Here we consider 7 crystals of space group P2_1/m that contain selenium and report their lattice parameter b, density and minimum direct gap, which were calculated at the r2SCAN+rVV10 level with VASP. The mean atomic mass listed in the table follows from the formula alone and was not computed.

| crystal | mean atomic mass (u) | b (Å) | density (g/cm³) | minimum direct gap (eV) |
|---|---|---|---|---|
| GeSnSeS | 75.59 | 3.8981 | 5.2 | 1.15 |
| Mo2SeS3 | 61.18 | 3.2065 | 5.4 | 1.54 |
| ZrSe3 | 82.03 | 3.7655 | 5.6 | 0.90 |
| Sn2TeSe | 111.00 | 4.2819 | 6.2 | 0.75 |
| HfSeS | 96.51 | 3.6885 | 6.7 | 1.22 |
| Pb2TeSe | 155.24 | 4.4708 | 8.2 | 0.82 |
| WMoTe3Se | 123.59 | 3.4874 | 8.3 | 1.08 |

A larger minimum direct gap generally goes along with a smaller lattice parameter b in this set. Not every pair follows this pattern. Although GeSnSeS has a larger minimum direct gap than ZrSe3, 1.15 eV versus 0.90 eV, its lattice parameter b of 3.8981 Å is larger than that of ZrSe3, which is 3.7655 Å.

The largest lattice parameter b in the table belongs to Pb2TeSe (4.4708 Å), and the smallest to Mo2SeS3 (3.2065 Å). The mean lattice parameter b is 4.0800 Å among the 3 crystals that contain tellurium and 3.6397 Å among the remaining ones.